**A comparison of elastic constant C11, elastic constant C33 and minimum optical phonon frequency among crystals of space group P4/mmm**

For 11 crystals of space group P4/mmm, the elastic constant C11, elastic constant C33 and minimum optical phonon frequency were calculated with PBEsol using the unnamed plane-wave code, and the results are collected in the following table.

```
crystal	C11 (GPa)	C33 (GPa)	min. optical phonon at Γ (cm⁻¹)
KSrTi2O6	303.4	343.80	52.8
SrSn2PbO6	300.9	301.93	-90.5
AlCo2Ag	237.8	199.85	87.3
Nb3Co2Cu	303.9	283.07	91.7
In6Rh	78.8	62.28	33.3
Sr2HfTaO6	291.6	385.12	-132.1
Co2AgW	350.1	283.55	63.6
Al5Fe3	288.4	219.87	133.7
Sc2ZnGa	174.7	113.55	58.7
TaVC2	624.1	742.45	204.9
Y2Sc5InN8	366.7	372.57	41.0
```

Among all entries, the highest elastic constant C11 is found for TaVC2 and the lowest elastic constant C11 for In6Rh, with values of 624.1 GPa and 78.8 GPa respectively. Sorting the crystals by elastic constant C33 reveals a general tendency for the elastic constant C11 to be higher where the elastic constant C33 is higher. A counterexample is provided by Sr2HfTaO6, whose elastic constant C33 of 385.12 GPa is higher than the 283.55 GPa of Co2AgW, while its elastic constant C11 of 291.6 GPa is lower than that of Co2AgW, which is 350.1 GPa. It is worth reading the phonon table with one convention in mind. Imaginary frequencies are listed as negative numbers, and a structure that has one is not stable in this form.